We calculated the effective hole mass and Debye temperature of 8 crystals that contain rubidium. The method was PBEsol. The calculations ran in VASP 6.6.1.

| crystal | hole mass (mₑ) | elastic Debye temperature (K) |
|---|---|---|
| Rb2KTaNb2O9 (P3m1) | 1.65 | 352 |
| RbK3H4 (Pm-3m) | 0.95 | 274 |
| RbSnF3 (cubic perovskite) | 0.21 | 235 |
| RbH (rock salt) | 0.83 | 202 |
| CsRb3Cl4 (Im-3m) | 1.60 | 188 |
| CsRb3H4 (Pm-3m) | 0.72 | 185 |
| Rb4IF3 (Pm-3m) | 1.02 | 169 |
| Rb3KI4 (Pm-3m) | 1.03 | 114 |

The effective hole mass does not tell us much about the Debye temperature here.